## Band gap, electron affinity and ionisation energy of films that contain gallium

Calculated band gap, electron affinity and ionisation energy for 13 films that contain gallium (PBE+D3(BJ), CP2K). The crystal structures used here come from relaxations done with PBEsol.

```
crystal,crystal structure,film,band gap (eV),electron affinity (eV),ionisation energy (eV)
AlGaO3(11-20),R3c,7.3 Å,2.26,4.88,7.1
Ga2InN3(100),Cmc2_1,14.9 Å,1.20,4.84,6.0
LuGaO3(001),C2/m,17.9 Å,1.70,4.70,6.4
Ga3In2As4P(100),I-4m2,6.1 Å,0.22,4.70,4.9
InGaZnO4(11-20),R3m,8.3 Å,1.41,4.69,6.1
GaInO3(0001),R-3,9.4 Å,1.94,4.53,6.5
GaP(110),zinc blende,9.6 Å,0.94,4.38,5.3
AgGaS2(110),I-42d,10.0 Å,1.74,4.23,6.0
AlGa2As3(010),Imm2,18.1 Å,0.86,4.17,5.0
GaAs(10-10),wurtzite,6.9 Å,1.10,3.86,5.0
AlGaInAs3(11-20),P3m1,8.2 Å,1.12,3.83,5.0
GaInSbP(11-20),R3m,4.2 Å,1.52,3.67,5.2
AlGaB2N4(010),Cm,7.1 Å,2.13,3.18,5.3
```

On the whole, crystals with a larger band gap also have a higher ionisation energy, though not without exception. Against the trend, AlGaB2N4(010) has an ionisation energy of 5.3 eV, lower than the 6.1 eV of InGaZnO4(11-20), even though its band gap of 2.13 eV is larger than the 1.41 eV of InGaZnO4(11-20). For the 4 entries that contain arsenic, the mean band gap comes to 0.83 eV, against 1.65 eV for the others.